### Calculated surface energy, work function, density of states near the Fermi level and mean nearest-neighbour distance for films with (100) faces

With PBEsol in VASP 6.6.1, we calculate the surface energy, work function, density of states near the Fermi level and mean nearest-neighbour distance of 11 films with (100) faces and list them below.

| crystal | crystal structure | film | surface energy (J/m²) | work function (eV) | DOS within 0.2 eV of the Fermi level (states/eV per atom) | mean nearest-neighbour distance (Å) |
|---|---|---|---|---|---|---|
| Ta2NbC3(100) | C2/m | 20.0 Å | 1.76 | 3.7 | 0.274 | 2.178 |
| Li2AgF6(100) | P4_2/mnm | 7.1 Å | 0.35 | 8.8 | 0.361 | 1.890 |
| MgAg3(100) | I4/mmm | 4.1 Å | 1.11 | 4.2 | 0.378 | 2.818 |
| Al2Ni(100) | Immm | 6.2 Å | 1.69 | 4.6 | 0.392 | 2.502 |
| NiPdSi2(100) | P2_1 | 4.5 Å | 1.00 | 4.9 | 0.408 | 2.373 |
| MoAs2(100) | C2/m | 15.8 Å | 1.34 | 4.5 | 0.521 | 2.541 |
| Al2CoNi(100) | P2_1 | 13.7 Å | 2.04 | 4.6 | 0.651 | 2.373 |
| W2Mo3(100) | C2/m | 19.2 Å | 3.41 | 4.2 | 0.683 | 2.646 |
| Zr2InCo2(100) | P4/mbm | 7.1 Å | 1.96 | 3.6 | 0.783 | 2.565 |
| FeNi(100) | Pmmn | 3.8 Å | 2.65 | 4.4 | 1.095 | 2.355 |
| Pd2Pt3(100) | C2/m | 12.0 Å | 1.88 | 5.3 | 1.788 | 2.692 |

Of all entries, Pd2Pt3(100) shows the highest density of states near the Fermi level (1.788 states/eV per atom), while Ta2NbC3(100) shows the lowest density of states near the Fermi level (0.274 states/eV per atom). Where the density of states near the Fermi level is higher, the surface energy tends to be higher too. Compare NiPdSi2(100) and Ta2NbC3(100). The density of states near the Fermi level of NiPdSi2(100) is higher, 0.408 states/eV per atom against 0.274 states/eV per atom, but its surface energy is lower: 1.00 J/m² against 1.76 J/m².